### Crystals that contain gold: elastic constant C13, formation energy and elastic constant C33

This table covers 15 crystals that contain gold. The elastic constant C13, formation energy and elastic constant C33 shown for each were calculated with PBEsol, with VASP as the code.

```
crystal             C13 (GPa)  formation energy (eV/atom)  C33 (GPa)
AgAu3O2 (R-3m)          68.19                        0.01         90
InAuSb2 (P-4m2)         49.65                        0.08         56
BaAu2Se2 (I4/mmm)       55.96                       −0.68         89
AuPdSn (I4/mmm)        107.36                       −0.33        228
TiAlAu (P6_3/mmc)       98.16                       −0.55        182
AgAuSn2 (P-3m1)         54.78                       −0.13        143
AuIrSe2 (R-3m)          89.51                       −0.16        286
Au3Sn (I4/mmm)         123.58                       −0.07        153
MgAu2 (I4/mmm)         109.18                       −0.46        176
AuIrS2 (R-3m)          108.59                       −0.35        342
InCd2AuSe4 (I-42m)      49.94                       −0.40         67
AuC6 (P6/mmm)           23.13                        0.41         18
RbAu3PBr (P3m1)         10.05                       −0.29         13
AuRhSn2 (P-3m1)         83.87                       −0.37        242
Rb2Au6P2IBr (P3m1)       9.34                       −0.28         10
```

Of all the crystals listed, Au3Sn has the highest elastic constant C13 at 123.58 GPa, while Rb2Au6P2IBr has the lowest at 9.34 GPa. Broadly speaking, the crystals whose elastic constant C33 is higher are also the ones whose elastic constant C13 is higher. For AuIrSe2 against Au3Sn it works the other way: the higher elastic constant C33 belongs to AuIrSe2 (286 GPa against 153 GPa), but the elastic constant C13 of AuIrSe2 is lower (89.51 GPa against 123.58 GPa).

Keep in mind that these calculations say nothing about whether each crystal can actually be made. Some are known only on paper.